The table below lists the densities of 9 crystals that contain germanium, as calculated with PBE in VASP. The column of mean atomic masses was derived from the formulas, not from the calculations.

| crystal | structure | density (g/cm³) | mean atomic mass (u) |
|---|---|---|---|
| Si5Ge | P3m1 | 2.820 | 35.5 |
| Si5GeSn2 | Cmm2 | 3.852 | 56.3 |
| Zr2SiGeO8 | I-4 | 5.459 | 34.3 |
| Ge5C3 | Pmm2 | 5.693 | 49.9 |
| MgCdGe2O6 | R3 | 5.739 | 37.8 |
| NiGe2 | CdI2 type | 7.252 | 68.0 |
| YMn6Ge4Sn2 | P-6m2 | 7.687 | 72.8 |
| Pd6SiGeSn | P-6 | 9.957 | 95.3 |
| PtGe | Pnma | 13.147 | 133.9 |

At one end of the range lies PtGe, whose density of 13.147 g/cm³ is the highest in the table. At the other end lies Si5Ge, with 2.820 g/cm³. Crystals with a higher density are generally found to have a higher mean atomic mass as well, although the trend is not followed in every case. An exception to this is found in MgCdGe2O6 and Si5GeSn2. The density of MgCdGe2O6 is higher (5.739 g/cm³ against 3.852 g/cm³), yet its mean atomic mass is lower, at 37.8 u compared with 56.3 u. That Si5GeSn2 is less dense than MgCdGe2O6 follows from the volumes per atom, 24.28 Å³ and 10.94 Å³. The larger volume of Si5GeSn2 outweighs the effect of its heavier atoms. It is known that PBE tends to give slightly larger volumes than measured. The densities are correspondingly slightly too low.